The table lists the transverse speed of sound, density of states near the Fermi level, maximum zone-centre phonon frequency without LO shift and minimum optical phonon frequency of 13 crystals that contain iridium. All values were calculated with PBEsol in VASP 6.6.1.

\begin{tabular}{lrrrrr}
\hline
crystal & structure & transverse speed of sound (km/s) & DOS within 0.2 eV of the Fermi level (states/eV per atom) & max. phonon at Γ, no LO shift (cm⁻¹) & min. optical phonon at Γ (cm⁻¹) \\
\hline
IrMoSi & half-Heusler & 2.6 & 0.73 & 296.3 & 247 \\
TiAlIr & I4mm & 2.8 & 0.85 & 373.8 & 186 \\
VIr & P4/mmm & 3.0 & 1.07 & 248.1 & 178 \\
CoIrSi4 & P4/mmm & 2.8 & 0.34 & 412.1 & 136 \\
TaRh2Ir & P4/mmm & 3.3 & 0.45 & 225.2 & 125 \\
TiAlIrW & F-43m & 2.6 & 1.03 & 322.8 & 123 \\
Co2IrMo & P4/mmm & 3.5 & 0.88 & 233.0 & 118 \\
IrWO4 & Cmmm & 2.9 & 0.27 & 752.6 & 114 \\
NiAgIr2 & P4/mmm & 2.4 & 1.41 & 238.7 & 111 \\
Ta2Co5Ir & Amm2 & 3.1 & 0.88 & 291.2 & 100 \\
AlCuIr & P3m1 & 2.7 & 0.44 & 370.2 & 96 \\
ZnIrRuSn & P4mm & 2.6 & 0.38 & 223.9 & 94 \\
IrWO5 & Amm2 & 3.3 & 0.25 & 952.3 & 75 \\
\hline
\end{tabular}

In this table the density of states near the Fermi level and the transverse speed of sound show no clear relation.